**Table of substitution energy and maximum gap near the Fermi level for point defects in crystals that contain magnesium**

For this report I calculated the substitution energy and maximum gap near the Fermi level of 15 point defects in crystals that contain magnesium with r2SCAN, using VASP, and the results are collected in the table.

```
crystal,crystal structure,defect,substitution energy (eV),max. gap near the Fermi level (eV)
MgSiN2,Pna2_1,"Sb-doped, cell of 32 atoms",6.88,1.0
MgSe,wurtzite,"Ge-doped, cell of 48 atoms",5.25,1.1
Mg2InAgTe4,I-42m,"Si-doped, cell of 32 atoms",2.18,1.1
SrMg2Sb2,P-3m1,"Al-doped, cell of 30 atoms",1.78,1.2
MgGeAs2,I-42d,"Be-doped, cell of 40 atoms",0.96,1.2
Mg2Zn2HgSe5,I-4m2,"I-doped, cell of 50 atoms",1.80,1.3
MgZn2CdO4,Amm2,"Ga-doped, cell of 32 atoms",-1.57,1.4
Mg2Cd3Te3Se2,Cm,"Br-doped, cell of 30 atoms",0.63,1.5
MgZn3O4,Pm-3m,"N-doped, cell of 32 atoms",5.05,1.6
Mg2TaN3,C2/m,"Sn-doped, cell of 36 atoms",5.93,1.9
MgZn2O3,P3m1,"Li-doped, cell of 48 atoms",0.83,1.9
Mg2CdSe3,Cc,"I-doped, cell of 36 atoms",2.05,2.4
MgGaInO4,R3m,"Sn-doped, cell of 28 atoms",1.37,2.4
Mg3ZnO4,P2/m,"Ga-doped, cell of 32 atoms",1.86,3.0
MgBe3O4,I-42m,"Ga-doped, cell of 64 atoms",4.96,5.2
```

I found the largest maximum gap near the Fermi level for Ga-doped MgBe3O4, at 5.2 eV, while the smallest belongs to Sb-doped MgSiN2, at 1.0 eV. The maximum gap near the Fermi level and the substitution energy do not seem to be related in any clear way here. The defects are neutral, and their energies are for atoms exchanged with the pure elements.